The table lists bulk modulus and volume per atom for 14 crystals that contain niobium. All values were calculated with PET-OMat-S in UPET.

| crystal | structure | bulk modulus (GPa) | volume per atom (Å³) |
|---|---|---|---|
| HfNb2WO8 | C2/m | 210.08 | 12.57 |
| TaNb2P3 | Cm | 191.39 | 16.08 |
| Nb3Mn3Al2 | R3m | 132.85 | 14.81 |
| Hf2NbMoC4 | R3m | 266.90 | 11.66 |
| ScNbGa2 | P4/mmm | 120.83 | 17.55 |
| Nb2Ge | CdI2 type | 151.50 | 18.48 |
| Hf2TaNbC4 | C2/m | 262.77 | 11.86 |
| Ta2NbMoP4 | P3m1 | 195.04 | 15.62 |
| TaNb2C3 | P2/m | 294.15 | 11.36 |
| Zr2NbMo3N6 | P3m1 | 259.34 | 11.01 |
| TaNb2 | Fmmm | 173.15 | 18.29 |
| Nb4CN3 | Pm-3m | 275.22 | 11.15 |
| TaNbSb2 | Cm | 130.60 | 21.55 |
| Nb3Si | Pm-3n | 173.12 | 16.85 |

- TaNb2C3 and ScNbGa2 mark the two ends of the range in bulk modulus, with 294.15 GPa and 120.83 GPa.
- Crystals with a higher bulk modulus mostly have a smaller volume per atom.
- TaNb2 and Nb3Mn3Al2 go against this: TaNb2 has the higher bulk modulus of the two (173.15 GPa against 132.85 GPa), yet its volume per atom is larger, 18.29 Å³ against 14.81 Å³.